Calculated mean nearest-neighbour distance, Fermi velocity and formation energy for crystals of two elements

The mean nearest-neighbour distance, Fermi velocity and formation energy in the following table were computed in SIESTA with PW91, for 10 crystals of two elements. I added the mean atomic mass for comparison. It comes from the formula, not from the calculations.

| crystal | structure | mean nearest-neighbour distance (Å) | mean atomic mass (u) | mean Fermi velocity (×10⁵ m/s) | formation energy (eV/atom) |
|---|---|---|---|---|---|
| SiC | WC type | 2.113 | 20 | 10.711 | 1.086 |
| Nb2Cu | P4/mmm | 2.606 | 83 | 4.255 | 0.657 |
| NbRu | R-3m | 2.784 | 97 | 4.110 | 0.042 |
| TaRu | R-3m | 2.735 | 141 | 4.343 | -0.021 |
| Ni3Pt | Cmmm | 2.576 | 93 | 2.416 | -0.028 |
| FeNi3 | Cmmm | 2.483 | 58 | 2.856 | -0.046 |
| CoSi2 | I4/mmm | 2.360 | 38 | 5.538 | -0.053 |
| LiAg | CsCl type | 2.731 | 57 | 10.266 | -0.242 |
| PdSi | CsCl type | 2.670 | 67 | 8.471 | -0.245 |
| NbP | rock salt | 2.544 | 62 | 6.509 | -0.656 |

The mean nearest-neighbour distance ranges from 2.113 Å for SiC to 2.784 Å for NbRu. There is a general tendency for the mean atomic mass and the mean nearest-neighbour distance to rise together, though not in every case. Ni3Pt and LiAg go against this. The mean atomic mass of Ni3Pt is higher (93 u against 57 u), but its mean nearest-neighbour distance is smaller than that of LiAg (2.576 Å against 2.731 Å).